Values of Poisson's ratio, elastic constant C11 and density in a set of crystals of space group P-6m2 that contain silicon

All entries in the table come from PBEsol calculations in VASP 6.6.1 and give the Poisson's ratio, elastic constant C11 and density of 7 crystals of space group P-6m2 that contain silicon.

| crystal | Poisson's ratio | C11 (GPa) | density (g/cm³) |
|---|---|---|---|
| BaAlSi | 0.20 | 120 | 3.963 |
| Ti4AlSiN2 | 0.22 | 313 | 4.575 |
| Zr4AlSiN2 | 0.25 | 270 | 5.960 |
| Nb4AlSiN2 | 0.31 | 292 | 7.005 |
| Ni7Si4 | 0.35 | 343 | 7.084 |
| TiTaSi2 | 0.33 | 203 | 7.822 |
| W2SiGe | 0.28 | 299 | 12.832 |

- The highest density in the table belongs to W2SiGe (12.832 g/cm³), the lowest density to BaAlSi (3.963 g/cm³).
- Crystals with a higher density tend to have a higher Poisson's ratio as well.
- Exceptions exist. One is W2SiGe, whose density of 12.832 g/cm³ is higher than the 7.084 g/cm³ of Ni7Si4, while its Poisson's ratio of 0.28 is lower than the 0.35 of Ni7Si4.
- The 4 crystals that contain aluminium have a mean density of 5.376 g/cm³, the others one of 9.246 g/cm³.